### Comparison of crystals of two elements by volume per atom and density of states near the Fermi level

For 15 crystals of two elements, the table gives the volume per atom and density of states near the Fermi level. These are calculated values, obtained with SCAN in VASP. The mean atomic mass column is derived from the formula and is not a computed property.

```
crystal     structure  mean atomic mass (u)  volume per atom (Å³)  DOS within 0.2 eV of the Fermi level (states/eV per atom)
AlAs        rock salt                  51.0                  18.1                                                        0.4
Ir3Si2          P-3m1                 126.6                  13.6                                                        0.2
LaPd5          P6/mmm                 111.8                  18.2                                                        0.8
CoN       zinc blende                  36.5                   9.4                                                        0.7
Fe7Ru           P-6m2                  61.5                  10.3                                                        1.1
Si7Sn            P3m1                  39.4                  21.6                                                        0.1
InBi        rock salt                 161.9                  30.4                                                        0.6
Cu2Pt    antifluorite                 107.4                  15.3                                                        0.4
WSi2           I4/mmm                  80.0                  13.3                                                        0.1
NbW              Cmme                 138.4                  16.7                                                        0.6
Si3Sb4          P-43m                  81.6                  27.6                                                        0.1
Cr3Si           Pm-3n                  46.0                  11.1                                                        0.6
NbP           WC type                  61.9                  15.9                                                        0.2
FeB4             Pnnm                  19.8                   7.1                                                        0.3
Zr3Au           Pm-3n                 117.7                  20.6                                                        0.9
```

There is no clear trend linking the density of states near the Fermi level to the mean atomic mass in this set. A mean density of states near the Fermi level of 0.2 states/eV per atom is found for the 5 crystals that contain silicon, against 0.6 states/eV per atom for the remaining ones.